**Results for crystals that contain lead: band gaps**

The table below lists the band gaps of 15 crystals that contain lead, calculated with LDA in GPAW. The geometries were not optimized with the present method. They had been relaxed with PBEsol in advance. Mean atomic masses are also listed. They follow from the formula of each crystal rather than from the calculations.

| crystal | structure | band gap (eV) | mean atomic mass (u) |
|---|---|---|---|
| Cd3Au9SnPb2 | R3 | 0.000 | 176.2 |
| CdSn2Pb3Se6 | Cmmm | 0.000 | 120.4 |
| Co3Pb2 | R-3m | 0.000 | 118.2 |
| PdPtPb8 | C222 | 0.000 | 195.9 |
| Pb2TeSe | Pmc2_1 | 0.000 | 155.2 |
| CaPb2Sb2 | P-3m1 | 0.000 | 139.6 |
| ZrPb2O6 | P-3m1 | 0.167 | 66.8 |
| Pb4SeS3 | Pm-3m | 0.180 | 125.5 |
| Pb3SeS2 | Immm | 0.204 | 127.4 |
| MgZn2Pb3Te6 | P3m1 | 0.398 | 128.5 |
| MgPb2Se2S | Immm | 0.523 | 104.8 |
| Cd5PbSe4S2 | Cm | 0.585 | 95.8 |
| NbPb2BiO6 | Amm2 | 1.481 | 81.2 |
| ZrTiPb2O6 | Amm2 | 2.092 | 64.9 |
| BaPbC2S2N2Cl2 | Pm | 2.662 | 53.2 |

In general, the mean atomic mass is lower where the band gap is larger. Against this tendency, MgZn2Pb3Te6 has a larger band gap than Co3Pb2 (0.398 eV and 0.000 eV) but a higher mean atomic mass (128.5 u and 118.2 u). Taken as a group, the 3 crystals that contain oxygen have a mean band gap of 1.247 eV, against 0.379 eV for the rest of the table. Calculations of this kind do not show whether all of these crystals can be made. Some of them exist only on paper.